Computed distance to the site's neighbours and change in volume per atom of point defects in crystals that contain mercury

In this experiment 14 point defects in crystals that contain mercury were calculated with PET-OMat-S in UPET, and their distance to the site's neighbours and change in volume per atom are set out below.

```
crystal	crystal structure	defect	mean distance to neighbours (Å)	change in volume (%)
Cd2HgSeS2	P3m1	Al-doped, cell of 24 atoms	2.33	-1.5
ZnHgS2	Cm	Al-doped, cell of 36 atoms	2.33	-1.4
CdHgSeS	R3m	25% Cu	2.40	-4.9
K4HgAsP	R3m	Si-doped, cell of 28 atoms	2.46	0.6
HgS	P6_3mc	16.7% Ga	2.48	-2.0
CdHg4TeSe4	Imm2	Zn-doped, cell of 30 atoms	2.52	-1.7
HgTe	zinc blende	3.7% As	2.62	-0.9
Hg4Te3Se	P-43m	Zn-doped, cell of 32 atoms	2.66	-1.4
Cu2HgSnS4	I-42m	Bi-doped, cell of 32 atoms	2.68	1.5
MgHgTeSe	R3m	14.3% In	2.78	0.5
MnHgO3	cubic perovskite	12.5% Ag	2.78	-0.1
In2HgTe4	I-4	10% Zr	2.79	0.4
Ti2HgSn	Pmmm	25% Bi	3.05	1.7
LaZnHg2	Heusler	In-doped, cell of 32 atoms	3.24	1.1
```

The distance to the site's neighbours and the change in volume per atom broadly go together: crystals whose distance to the site's neighbours is larger mostly have a larger change in volume per atom. Zn-doped Hg4Te3Se and Si-doped K4HgAsP do not fit the pattern. With 2.66 Å, Zn-doped Hg4Te3Se has a larger distance to the site's neighbours than Si-doped K4HgAsP with 2.46 Å, yet the change in volume per atom of Zn-doped Hg4Te3Se (-1.4 %) is smaller than that of Si-doped K4HgAsP (0.6 %).